## Table of density and mean nearest-neighbour distance: crystals that contain silicon

For 7 crystals that contain silicon I calculated the density and mean nearest-neighbour distance with optB88-vdW, using CP2K 2026.2. The results are in the table.

```
crystal      structure  density (g/cm³)  mean nearest-neighbour distance (Å)
TiSiGe            Fdd2              5.3                                2.604
ZnAg2SiSe4         I-4              5.2                                2.436
Si2SnN4         P2_1/m              4.4                                1.778
TiSi         rock salt              3.8                                2.550
Si4Ge3Sn2C3       P3m1              4.8                                2.198
TiTaSi2Ge2        F222              7.6                                2.605
WMoSi4            Cmme              7.8                                2.608
```

On the whole, the density is higher where the mean nearest-neighbour distance is larger. An exception is TiSi: its mean nearest-neighbour distance is larger than that of Si4Ge3Sn2C3 (2.550 Å against 2.198 Å), yet its density is lower (3.8 g/cm³ against 4.8 g/cm³).